**Crystals that contain calcium: calculated densities of states near the Fermi level**

Calculations with PW91 in FLEUR supply the densities of states near the Fermi level of 6 crystals that contain calcium, and the table collects the results. Before these calculations, the crystal structures had been relaxed with a different method, namely PBEsol. The mean atomic mass requires no calculation of the crystal at all, since it follows from the formula.

```
crystal    structure  DOS within 0.2 eV of the Fermi level (states/eV per atom)  mean atomic mass (u)
Ca2CuO3         Immm                                                      0.117                  31.9
CaSi2           R-3m                                                      0.229                  32.1
CaNb2PbO6     P4/mmm                                                      0.329                  52.9
CaGe            Cmcm                                                      0.424                  56.4
CaZn5         P6/mmm                                                      0.335                  61.2
CaPd2Si2      I4/mmm                                                      0.516                  61.8
```

The density of states near the Fermi level ranges from 0.117 states/eV per atom for Ca2CuO3 up to 0.516 states/eV per atom for CaPd2Si2, so these two crystals mark the lowest and the highest density of states near the Fermi level in the table. The table suggests that the mean atomic mass follows the density of states near the Fermi level in the same direction, so that a higher density of states near the Fermi level generally goes along with a higher mean atomic mass. CaGe and CaZn5 run against this tendency. CaGe has the higher density of states near the Fermi level (0.424 states/eV per atom against 0.335 states/eV per atom), while its mean atomic mass of 56.4 u is lower than the 61.2 u of CaZn5.